For 14 crystals of two elements we have calculated the mean nearest-neighbour distance, density and formation energy with vdW-DF-C09, using SIESTA 5.4.2, and the results are collected in the following table. The mean atomic mass in the table is not a result of the calculations. It follows directly from the formula.

| crystal | mean nearest-neighbour distance (Å) | density (g/cm³) | mean atomic mass (u) | formation energy (eV/atom) |
|---|---|---|---|---|
| BN (wurtzite) | 1.5683 | 3.4 | 12.4 | -1.6577 |
| CaSi2 (CdI2 type) | 2.6067 | 2.5 | 32.1 | -0.4648 |
| InF3 (ReO3 type) | 2.0890 | 3.9 | 43.0 | -2.4512 |
| NiSi (P2_13) | 2.3602 | 6.4 | 43.4 | -0.4596 |
| SnO2 (fluorite) | 2.2250 | 7.4 | 50.2 | -1.6295 |
| GeS (rock salt) | 2.7029 | 4.4 | 52.3 | -0.5450 |
| GeS (wurtzite) | 2.5539 | 3.5 | 52.3 | -0.3292 |
| GeS (zinc blende) | 2.6254 | 3.1 | 52.3 | -0.1315 |
| Ga4N (Pm-3m) | 2.3584 | 5.9 | 58.6 | 0.2557 |
| Ga2Se3 (R-3m) | 2.5714 | 5.8 | 75.3 | -0.4912 |
| GaSb (P4_2/mnm) | 2.6606 | 5.1 | 95.7 | -0.0192 |
| Pd3Sn (Cu3Au type) | 2.8223 | 11.4 | 109.5 | -0.5065 |
| AuSn4 (Ccce) | 2.8905 | 8.7 | 134.4 | -0.1124 |
| TaW2 (Fmmm) | 2.7347 | 18.6 | 182.9 | -0.0759 |

The mean nearest-neighbour distance spans a range from 1.5683 Å for BN up to 2.8905 Å for AuSn4. On the whole, the mean nearest-neighbour distance is larger where the mean atomic mass is higher. This is a tendency, not a strict law. Compare Ga4N with CaSi2. The mean atomic mass is 58.6 u for Ga4N and 32.1 u for CaSi2, so that of Ga4N is higher. Even so, the mean nearest-neighbour distance of Ga4N, 2.3584 Å, is smaller than that of CaSi2, 2.6067 Å.